## Calculated volume per atom and Young's modulus of crystals that contain titanium

Each row gives one of 9 crystals that contain titanium. The columns hold the volume per atom and Young's modulus, as calculated with rVV10 in the unnamed plane-wave code.

```
crystal    structure  volume per atom (Å³)  Young's modulus (GPa)
TiGaCl6           R3                 23.89                   26.9
ZrTiP2Cl2         Pm                 22.56                   47.8
ZrTiSe5S          Pm                 23.08                   51.4
ZrTiSe2S2       P3m1                 22.88                   55.9
ZrHfTi2S8        P-1                 21.28                   64.8
TiMo3Se8       P-6m2                 21.66                   66.2
Ti2Se2C       I4/mmm                 19.81                   79.7
TiNbSe        P4/nmm                 19.23                   98.8
Ba2TiRuO6     P4/mmm                 13.16                  238.2
```

Where the Young's modulus is higher, the volume per atom is mostly smaller. ZrTiSe5S and ZrTiP2Cl2 do not fit the tendency. The Young's modulus is 51.4 GPa for ZrTiSe5S and 47.8 GPa for ZrTiP2Cl2. The volume per atom is 23.08 Å³ for ZrTiSe5S and 22.56 Å³ for ZrTiP2Cl2, so the volume per atom of ZrTiSe5S is larger.